### Calculated values of density of states near the Fermi level and formation energy for crystals that contain iridium

Calculations with rVV10 in VASP were carried out for 6 crystals that contain iridium. The resulting density of states near the Fermi level and formation energy are summarized in the table. The column of mean atomic masses is given by the formula of each crystal rather than by the calculations.

| crystal | structure | mean atomic mass (u) | DOS within 0.2 eV of the Fermi level (states/eV per atom) | formation energy (eV/atom) |
|---|---|---|---|---|
| CuIrWMo | Pmm2 | 133.9 | 0.71 | -0.0093 |
| IrOsSe4 | P2/m | 116.4 | 1.00 | -0.0661 |
| IrRuSe4 | P2/m | 101.5 | 1.06 | -0.1681 |
| IrMoSe4 | P2/m | 100.7 | 0.70 | -0.1953 |
| Ni2IrSi6 | P-3m1 | 53.1 | 0.30 | -0.2769 |
| TiIrSe4 | P2/m | 92.7 | 0.54 | -0.6207 |

The highest density of states near the Fermi level in the table is found for IrRuSe4 (1.06 states/eV per atom), and the lowest density of states near the Fermi level for Ni2IrSi6 (0.30 states/eV per atom). A broad positive relation between density of states near the Fermi level and mean atomic mass is seen: the crystals with a higher density of states near the Fermi level mostly show a higher mean atomic mass. One deviation is seen for IrRuSe4 compared with CuIrWMo: the density of states near the Fermi level is higher for IrRuSe4 (1.06 states/eV per atom) than for CuIrWMo (0.71 states/eV per atom), whereas the mean atomic mass of IrRuSe4 (101.5 u) is lower than that of CuIrWMo (133.9 u). The mean atomic mass of CuIrWMo is 133.9 u, that of IrMoSe4 is 100.7 u, although their densities of states near the Fermi level are close, at 0.71 states/eV per atom and 0.70 states/eV per atom.